Comparing heat capacity at 300 K, Poisson's ratio and electronic permittivity across crystals of two elements

Each row of the table is one of 8 crystals of two elements. The columns hold heat capacity at 300 K, Poisson's ratio and electronic permittivity, and these were computed in Quantum ESPRESSO 7.5 with PBE.

```
crystal               isobaric heat capacity at 300 K (J/(K·mol of atoms))  Poisson's ratio  electronic relative permittivity
Li2Se (antifluorite)                                                  22.6            0.190                             4.335
BeO (wurtzite)                                                        13.2            0.207                             3.092
Li2Te (antifluorite)                                                  23.2            0.211                             4.969
BeS (zinc blende)                                                     18.3            0.211                             5.256
MgS (rock salt)                                                       23.2            0.216                             5.425
MgTe (rock salt)                                                      25.0            0.225                             9.080
SrTe (rock salt)                                                      25.1            0.241                             5.966
BaSe (rock salt)                                                      25.0            0.253                             5.248
```

BaSe has the highest Poisson's ratio in the table, 0.253. At the other end, Li2Se has the lowest Poisson's ratio, 0.190. Most crystals with a higher heat capacity at 300 K also have a higher Poisson's ratio. This is a tendency, not a strict rule. Not every pair fits. Compare Li2Se (heat capacity at 300 K 22.6 J/(K·mol of atoms), Poisson's ratio 0.190) with BeO (heat capacity at 300 K 13.2 J/(K·mol of atoms), Poisson's ratio 0.207). The heat capacity at 300 K is higher for Li2Se, and yet the Poisson's ratio is lower. It helps to look at a subset. Among the crystals, 4 have the rock-salt structure. Their mean Poisson's ratio is 0.234, against 0.205 for the remaining ones.